Crystals of the Cu3Au type: calculated bulk modulus and volume per atom

We calculated the bulk modulus and volume per atom of 16 crystals of the Cu3Au type with PBEsol in VASP. The results are collected in the table.

| crystal | bulk modulus (GPa) | volume per atom (Å³) |
|---|---|---|
| NiTc3 | 311.9 | 13.03 |
| NbRu3 | 297.7 | 14.27 |
| TiPt3 | 267.7 | 14.81 |
| ZrPt3 | 251.4 | 15.96 |
| TaFe3 | 246.2 | 11.93 |
| Co3Ir | 226.9 | 11.17 |
| Co3Ag | 189.2 | 11.98 |
| Fe3Sn | 172.0 | 13.10 |
| NbCu3 | 165.7 | 13.41 |
| Ag3Pt | 153.2 | 16.08 |
| TiZn3 | 115.0 | 14.34 |
| Hf3Ti | 109.7 | 20.26 |
| YAl3 | 81.3 | 18.79 |
| KAg3 | 44.5 | 20.98 |
| La3Mg | 33.5 | 31.71 |
| Sr3Li | 12.2 | 45.16 |

Among these crystals, the bulk modulus is highest for NiTc3, at 311.9 GPa, and lowest for Sr3Li, at 12.2 GPa. Crystals with a larger volume per atom mostly have a lower bulk modulus. NbRu3 and Co3Ir run against this tendency. The volume per atom is 14.27 Å³ for NbRu3 and 11.17 Å³ for Co3Ir, but the bulk modulus of NbRu3, 297.7 GPa, is higher than that of Co3Ir, 226.9 GPa. Although the volume per atom of NbRu3 (14.27 Å³) is close to that of TiZn3 (14.34 Å³), their bulk modulus differs clearly: 297.7 GPa against 115.0 GPa.